Films with (110) faces, calculated minimum direct gap and ionisation energy

This table contains 10 films with (110) faces and their minimum direct gap and ionisation energy, each calculated with r2SCAN+D4 in VASP. The crystal structures had been relaxed beforehand with r2SCAN.

\begin{tabular}{lrrrr}
\hline
crystal & crystal structure & film & minimum direct gap (eV) & ionisation energy (eV) \\
\hline
SiO2(110) & I-42d & 5.3 Å & 4.9 & 7.77 \\
Li2SiO3(110) & Cmc2\_1 & 13.7 Å & 5.3 & 7.13 \\
ZnS(110) & zinc blende & 11.4 Å & 2.9 & 6.32 \\
KCl(110) & CsCl type & 15.9 Å & 5.1 & 5.85 \\
RbBr(110) & rock salt & 9.9 Å & 4.5 & 5.72 \\
HgCdTe2(110) & Pmc2\_1 & 11.9 Å & 1.1 & 5.31 \\
NaHS(110) & P2\_1/m & 8.7 Å & 4.0 & 5.27 \\
MgO(110) & rock salt & 19.3 Å & 2.7 & 4.83 \\
LaSO(110) & Cmce & 10.7 Å & 2.3 & 3.81 \\
Ca2AuN(110) & Cmcm & 6.8 Å & 0.5 & 2.55 \\
\hline
\end{tabular}

At 5.3 eV, the minimum direct gap of Li2SiO3(110) is the largest in the set. That of Ca2AuN(110), 0.5 eV, is the smallest. The ionisation energy and the minimum direct gap generally rise together across the table. ZnS(110) and RbBr(110) run against this tendency: ZnS(110) has the higher ionisation energy (6.32 eV against 5.72 eV), yet its minimum direct gap is smaller (2.9 eV against 4.5 eV). Although HgCdTe2(110) and NaHS(110) differ little in ionisation energy, with 5.31 eV and 5.27 eV, the minimum direct gap is 1.1 eV for HgCdTe2(110) and 4.0 eV for NaHS(110).